### Table of minimum direct gaps for crystals that contain tantalum

This section reports minimum direct gaps of 16 crystals that contain tantalum, computed with LAK in VASP 6.6.1. The input structures were relaxed with PBE prior to this work. The mean atomic mass is not a calculated quantity. It follows directly from the chemical formula.

```
crystal    structure  minimum direct gap (eV)  mean atomic mass (u)
LuTaO4          P2/c                    5.110                  70.0
TaAlO4          C2/m                    5.060                  45.3
LuYTa2O8          C2                    4.960                  62.8
Y2TaNbO8          C2                    4.475                  48.3
ScTaO4        P2_1/c                    4.346                  48.3
Ca2ScTaO6       Pmm2                    3.671                  40.2
ScTaPb2O6       Pmm2                    3.398                  73.6
Ta3NbO10          Pm                    3.260                  56.8
LaTaN2F2      Cmc2_1                    3.208                  64.3
KLiTa2O6         R32                    3.189                  50.4
ScTa2GaO8       Imm2                    3.143                  50.4
KTaSO2          P4mm                    2.995                  56.8
Li2TaNbO6       Pmm2                    2.682                  38.4
TaNbAg2O6         R3                    2.539                  58.6
TiTaGaO6      P4_2nm                    2.458                  43.8
TaPb2BiO6       I4/m                    2.455                  90.0
```

Sorting the crystals by mean atomic mass gives no systematic ordering of the minimum direct gap. Of the crystals listed, LuTaO4 has the largest minimum direct gap, at 5.110 eV, and TaPb2BiO6 the smallest, at 2.455 eV.